### Results for crystals that contain aluminium: Fermi velocity and density

This table lists the Fermi velocity and density of 13 crystals that contain aluminium, as calculated with PBEsol in the unnamed code. The mean atomic mass is not a calculated result but follows from the formula.

```
crystal,structure,mean atomic mass (u),mean Fermi velocity (×10⁵ m/s),density (g/cm³)
Li2TiAl,Heusler,22.18,3.4,2.5
AlCuAg2,P3m1,76.57,8.6,8.4
TaAl2Rh,P4/mmm,84.46,5.0,9.4
TiAl2W,P4/mmm,71.42,3.5,7.7
TiAl2Ag,P3m1,52.43,2.4,5.4
Al3W,I4/mmm,66.20,3.8,7.4
Al2Pt,antifluorite,83.01,9.9,8.1
NbAlRhW,P4mm,101.66,3.0,11.0
MnAlNi2,Heusler,49.83,4.2,7.1
VAlNi2,Heusler,48.83,2.3,6.9
Al2NiAg,Heusler,55.13,10.5,6.7
GaAlP2,P4/mmm,39.66,6.0,4.1
TaAlCoNi,P4mm,81.39,3.7,10.7
```

The highest density in the table belongs to NbAlRhW (11.0 g/cm³), the lowest to Li2TiAl (2.5 g/cm³). Crystals with a higher density mostly have a higher mean atomic mass as well. Compared with Al2NiAg, MnAlNi2 has the higher density (7.1 g/cm³ against 6.7 g/cm³), yet its mean atomic mass, at 49.83 u against 55.13 u, is lower. Al2NiAg has heavier atoms than MnAlNi2, yet it is less dense. The reason is the volume per atom, 13.739 Å³ for Al2NiAg against 11.642 Å³ for MnAlNi2, since density equals mean atomic mass over volume per atom. Of the crystals in the table, 3 contain titanium. Their mean density is 5.2 g/cm³, while the remaining ones average 8.0 g/cm³.